### Maximum shift of a host atom and outward shift of the neighbours for a set of aluminium vacancies

Here you find 8 aluminium vacancies. For each of them, the maximum shift of a host atom and outward shift of the neighbours were calculated with PBE in the unnamed plane-wave code, and the table shows the results.

```
crystal  crystal structure                                                                              defect  max. shift of a host atom (Å)  mean outward shift of neighbours (Å)
AlGaBi2              P-4m2                                                        Al vacancy, cell of 31 atoms                           0.39                                -0.388
Al2SbAs                 Cm                                          Al vacancy (site 1 of 6), cell of 23 atoms                           0.31                                -0.174
AlIn6                 C2/m                                                        Al vacancy, cell of 34 atoms                           0.23                                -0.083
Al3In                 R-3m               Al vacancy, −1.5% biaxial strain in the (111) plane, cell of 35 atoms                           0.29                                -0.052
AlAg                  R-3m                                                        Al vacancy, cell of 31 atoms                           0.03                                -0.017
Nb2AlC            P6_3/mmc                                                        Al vacancy, cell of 31 atoms                           0.07                                -0.013
AlIr                  P3m1  Al vacancy (site 3 of 4), −3% biaxial strain in the (0001) plane, cell of 31 atoms                           0.05                                -0.005
AlN            zinc blende                                                        Al vacancy, cell of 53 atoms                           0.22                                 0.222
```

As a tendency, a crystal with a larger outward shift of the neighbours has a smaller maximum shift of a host atom. One exception is the Al vacancy in AlN, whose outward shift of the neighbours of 0.222 Å is larger than the -0.017 Å of the Al vacancy in AlAg, whilst its maximum shift of a host atom, 0.22 Å, is larger than 0.03 Å. With 0.222 Å, the outward shift of the neighbours of the Al vacancy in AlN is the largest in this table. The outward shift of the neighbours of the Al vacancy in AlGaBi2, -0.388 Å, is the smallest.